For 16 films that contain tin, the surface energy, density of states near the Fermi level and work function were obtained from r2SCAN calculations carried out with VASP 6.6.1, and the results are collected in the following table.

```
crystal,crystal structure,film,surface energy (J/m²),DOS within 0.2 eV of the Fermi level (states/eV per atom),work function (eV)
La2Ni2Sn(100),P4/mbm,11.2 Å,1.10,0.604,2.361
Ca2GeSn(010),Amm2,9.3 Å,0.96,0.546,3.534
SnC(11-20),R-3m,3.5 Å,0.59,0.514,3.655
Nb4Sn3(101),I4/mmm,3.5 Å,1.68,0.886,3.727
ZrHfSn(10-10),P-62m,13.3 Å,1.91,0.779,3.866
CuSn(10-10),NiAs type,7.1 Å,0.90,0.493,4.300
Ni3Sn4(001),C2/m,10.0 Å,0.98,0.544,4.355
NiIrSn4(101),P4/mmm,14.5 Å,0.72,0.312,4.381
PdSn(100),Pnma,9.1 Å,1.28,0.373,4.437
FeSn(10-11),P6/mmm,11.5 Å,1.31,0.469,4.449
Ni3Ag2Sn2(010),Cm,10.0 Å,1.13,0.606,4.497
Cu2SnTe3(010),Imm2,19.3 Å,0.30,0.078,4.558
GaSnTe2(110),P4/mmm,12.2 Å,0.16,0.434,4.592
Ge2Sn3(100),P4/mbm,4.0 Å,0.35,0.377,4.602
CaRu4Sn6(001),I-42m,14.7 Å,1.48,0.679,4.657
CdSnAs2(11-20),R-3m,8.0 Å,0.52,0.417,4.789
```

The density of states near the Fermi level ranges from 0.078 states/eV per atom for Cu2SnTe3(010) to 0.886 states/eV per atom for Nb4Sn3(101). A higher surface energy is usually accompanied by a higher density of states near the Fermi level in this table. An exception is PdSn(100) compared with SnC(11-20). Its surface energy is higher: 1.28 J/m² versus 0.59 J/m². Its density of states near the Fermi level is lower: 0.373 states/eV per atom versus 0.514 states/eV per atom. The same irregularity appears in the comparison of NiIrSn4(101) with GaSnTe2(110), where NiIrSn4(101) combines the higher surface energy (0.72 J/m², against 0.16 J/m²) with a density of states near the Fermi level that is lower (0.312 states/eV per atom, against 0.434 states/eV per atom).